### Crystals with the wurtzite structure: estimated Vickers hardness, elastic constant C11, Debye temperature and elastic constant C13

The table lists the estimated Vickers hardness, elastic constant C11, Debye temperature and elastic constant C13 of 15 crystals with the wurtzite structure, which we calculate with MACE-MPA-0 in MACE.

```
crystal,estimated Vickers hardness (GPa),C11 (GPa),elastic Debye temperature (K),C13 (GPa)
SiC,24.41,456,1074,52
AlN,16.22,361,871,90
BP,15.35,298,850,43
GeC,16.46,346,626,69
GaN,15.41,310,602,56
SiGe,7.01,139,412,35
GaP,6.36,134,391,42
InN,7.87,189,369,69
AlAs,5.21,133,360,53
SnC,7.45,195,358,65
GaAs,4.79,111,290,33
InP,4.26,105,278,37
GaSb,4.00,86,238,25
InAs,3.36,83,220,29
InSb,2.70,64,182,22
```

The Debye temperature mostly increases along with the estimated Vickers hardness: a higher estimated Vickers hardness usually comes with a higher Debye temperature. The tendency does not hold for InN and SiGe. With an estimated Vickers hardness of 7.87 GPa, InN exceeds SiGe (7.01 GPa) in this respect, but its Debye temperature of 369 K is lower than that of SiGe, which is 412 K. The Debye temperature ranges from 182 K for InSb to 1074 K for SiC.